Crystals of space group I4mm that contain oxygen compared by density and volume per atom

Calculated values only: density and volume per atom of 16 crystals of space group I4mm that contain oxygen, obtained with VASP 6.6.1 at the r2SCAN level. Mean atomic mass follows from the chemical formula alone and is given for comparison.

| crystal | density (g/cm³) | volume per atom (Å³) | mean atomic mass (u) |
|---|---|---|---|
| LaMgAlO4 | 5.03 | 12.0 | 36.31 |
| SrTi2PbO6 | 6.58 | 12.3 | 48.65 |
| SrCrInO4 | 6.09 | 12.4 | 45.49 |
| LaMgInO4 | 6.43 | 12.6 | 48.86 |
| Ca3HfGeO7 | 5.29 | 12.6 | 40.28 |
| LaAlPbO4 | 8.02 | 12.9 | 62.44 |
| TiSnPb2O6 | 8.62 | 13.0 | 67.70 |
| SrLaGaO4 | 6.40 | 13.3 | 51.46 |
| RbKNb2O6 | 5.05 | 13.4 | 40.64 |
| Sr3HfGeO7 | 6.40 | 13.5 | 52.16 |
| Ca3ZrHfO7 | 4.96 | 14.0 | 41.83 |
| CeCuPbO4 | 7.76 | 14.5 | 67.84 |
| Ba3HfGeO7 | 7.26 | 14.8 | 64.59 |
| Sr4Cu4Se2SOF4 | 5.47 | 16.8 | 55.42 |
| TiWO5 | 4.24 | 17.4 | 44.53 |
| TaNbO5 | 4.45 | 18.9 | 50.55 |

Broadly, where the density is higher, the mean atomic mass is higher too. SrTi2PbO6 and Sr4Cu4Se2SOF4 go against this: SrTi2PbO6 has the higher density (6.58 g/cm³ against 5.47 g/cm³), yet its mean atomic mass is lower, 48.65 u against 55.42 u. Volume per atom of Sr4Cu4Se2SOF4 is 16.8 Å³, against 12.3 Å³ for SrTi2PbO6. That is why Sr4Cu4Se2SOF4 is the less dense of the two even with heavier atoms. Density is mean atomic mass over volume per atom. Averaged over the 4 crystals that contain lead, the density is 7.74 g/cm³, against 5.59 g/cm³ for the rest. The density ranges from 4.24 g/cm³ for TiWO5 to 8.62 g/cm³ for TiSnPb2O6.

Calculations of this kind do not show whether all of these crystals can be made. Some exist only on paper.